## Minimum direct gap and surface energy of films that contain gallium

Here are 7 films that contain gallium with their minimum direct gap and surface energy. The values were calculated with HSE06, using the unnamed plane-wave code.

| crystal | crystal structure | film | minimum direct gap (eV) | surface energy (J/m²) |
|---|---|---|---|---|
| TaGaO4(001) | P2/c | 5.0 Å | 4.649 | 1.266 |
| Ga2O3(100) | Pbcn | 7.4 Å | 4.217 | 1.159 |
| GaBiTeO6(11-20) | P312 | 7.8 Å | 3.555 | 1.076 |
| GaAlAs2(110) | I-42d | 10.0 Å | 1.960 | 0.755 |
| GaAg2BS4(100) | I-4 | 5.5 Å | 2.687 | 0.462 |
| Ga2GeTe(110) | I-42d | 4.2 Å | 1.769 | 0.448 |
| SrAlGaSe4(100) | P4/nbm | 15.3 Å | 3.084 | 0.206 |

There is a tendency for a larger minimum direct gap to go with a higher surface energy. It is a tendency, not a strict rule. An example that does not fit is SrAlGaSe4(100), whose minimum direct gap of 3.084 eV is larger than the 1.960 eV of GaAlAs2(110), while its surface energy, at 0.206 J/m², is lower than the 0.755 J/m² of GaAlAs2(110). Among the 3 crystals that contain oxygen, the minimum direct gap averages 4.140 eV, while the other crystals average 2.375 eV. Of the crystals in the table, TaGaO4(001) has the largest minimum direct gap (4.649 eV) and Ga2GeTe(110) the smallest minimum direct gap (1.769 eV).